Computed bulk modulus, minimum optical phonon frequency, elastic constant C13 and shear modulus across crystals that contain nickel

Calculated with SevenNet-l3i5 in SevenNet, the bulk modulus, minimum optical phonon frequency, elastic constant C13 and shear modulus of 9 crystals that contain nickel are collected in the table below.

| crystal | bulk modulus (GPa) | min. optical phonon at Γ (cm⁻¹) | C13 (GPa) | shear modulus (GPa) |
|---|---|---|---|---|
| FeNi2 (I4/mmm) | 222.1 | 158.8 | 223 | 62 |
| CoNi6Pd (P4/mmm) | 220.8 | 116.0 | 189 | 74 |
| MnFe2Ni9 (P-3m1) | 187.4 | 101.9 | 110 | 80 |
| Ni2Pd (CdI2 type) | 174.0 | 83.7 | 110 | 64 |
| Al5Ni2 (P6_3/mmc) | 113.7 | 79.8 | 98 | 37 |
| Ni4GeSn (P-6m2) | 157.6 | −49.4 | 94 | 15 |
| In2Ni (I4/mcm) | 81.5 | 77.5 | 61 | 23 |
| SrCoNiAs2 (I-4m2) | 54.6 | 50.7 | 51 | 22 |
| MnNi3N (P4/mmm) | 120.8 | −286.4 | 35 | 53 |

Crystals with a higher elastic constant C13 mostly have a higher minimum optical phonon frequency as well, though not in every case. Compare Ni4GeSn with In2Ni. The elastic constant C13 of Ni4GeSn is higher (94 GPa against 61 GPa), yet its minimum optical phonon frequency (−49.4 cm⁻¹) is lower than that of In2Ni (77.5 cm⁻¹). The highest elastic constant C13 in the table belongs to FeNi2 (223 GPa), the lowest to MnNi3N (35 GPa).

Per the usual convention, the table gives imaginary phonon frequencies as negative numbers. Should any appear for a structure, that structure is unstable in the form listed.